Work function and density of states near the Fermi level of films with (100) faces that contain silicon

This table gathers calculated work function and density of states near the Fermi level for 6 films with (100) faces that contain silicon. The calculations were done in SIESTA with vdW-DF-cx. Before these calculations, the structures were relaxed with a different method, PBE.

| crystal | crystal structure | film | work function (eV) | DOS within 0.2 eV of the Fermi level (states/eV per atom) |
|---|---|---|---|---|
| TiSi(100) | Cmmm | 7.3 Å | 3.66 | 0.71 |
| TiNiSi2(100) | Pmn2_1 | 3.8 Å | 4.42 | 0.62 |
| LaIr2Si2(100) | I4/mmm | 4.1 Å | 3.86 | 0.72 |
| TiMoSi2Ge2(100) | C2 | 4.2 Å | 4.51 | 0.48 |
| Co2NiSi6(100) | Immm | 5.7 Å | 4.81 | 0.49 |
| CoAuSi2(100) | Pmn2_1 | 5.3 Å | 4.54 | 0.50 |

As a rule of thumb for this table, the work function is smaller in crystals whose density of states near the Fermi level is higher. LaIr2Si2(100) and TiSi(100) go against this. Although LaIr2Si2(100) has the higher density of states near the Fermi level of the two, 0.72 states/eV per atom against 0.71 states/eV per atom, its work function is larger, 3.86 eV against 3.66 eV. The largest work function belongs to Co2NiSi6(100) (4.81 eV). The smallest work function belongs to TiSi(100) (3.66 eV).